# Computed band gaps for a set of crystals that contain gallium

This table gives band gaps for 10 crystals that contain gallium. The values are not measured. They were calculated with revPBE, using GPAW. Before these calculations, the structures had been relaxed with PBEsol, which is a different method. The mean atomic mass in the table is not a result of the calculations. It follows directly from the chemical formula.

| crystal | band gap (eV) | mean atomic mass (u) |
|---|---|---|
| Ga2InSbP2 (P3m1) | 0.0 | 73.0 |
| GaIn3Cu4O8 (P-3m1) | 0.3 | 49.8 |
| AlGaCo2 (P4/mmm) | 0.0 | 53.6 |
| GaCuO2 (Pna2_1) | 0.2 | 41.3 |
| AlGa10SbP12 (P1) | 0.4 | 50.7 |
| AlGaS3 (C2/m) | 1.0 | 38.6 |
| GaAlN2 (R-3m) | 2.5 | 31.2 |
| GaAlSb2 (P3m1) | 0.3 | 85.1 |
| MgSc2Ga2 (P4/mbm) | 0.0 | 50.7 |
| Ga4InN5 (R-3m) | 0.6 | 46.4 |

In general, the mean atomic mass is lower where the band gap is larger, although there are exceptions. Compare GaAlSb2 and MgSc2Ga2. GaAlSb2 has the larger band gap, 0.3 eV against 0.0 eV. Its mean atomic mass, however, is higher: 85.1 u against 50.7 u.